### Density, band gap and volume per atom across crystals of space group P4/mmm

For 14 crystals of space group P4/mmm, I ran PBE+U calculations in VASP 6.6.1 and collected the density, band gap and volume per atom in the table below.

```
crystal    density (g/cm³)  band gap (eV)  volume per atom (Å³)
BaTiSO2                4.9          0.903                16.815
NaLaZr2O6              5.2          3.156                14.153
Ca2TiTaO6              5.3          0.000                12.587
Eu2TeS                 6.0          0.625                32.270
Sr2TiTaO6              6.4          0.000                13.036
SrPd2As2               7.2          0.000                20.733
YBi2ClO4               7.3          1.434                17.211
BaPd2As2               7.4          0.000                22.489
LaPd2As2               8.3          0.000                20.178
EuPd2As2               8.4          0.000                20.354
TiSnPb2O6              8.4          2.140                13.350
LuBi2ClO4              8.5          1.238                16.971
HfTiPb2O6              9.0          2.243                13.519
TiTaPb2O6              9.3          0.000                13.179
```

For this set, knowing the band gap tells you little about the volume per atom. Split the table into the 9 crystals that contain oxygen and the others: the mean volume per atom is 14.536 Å³ for the first group and 23.205 Å³ for the second.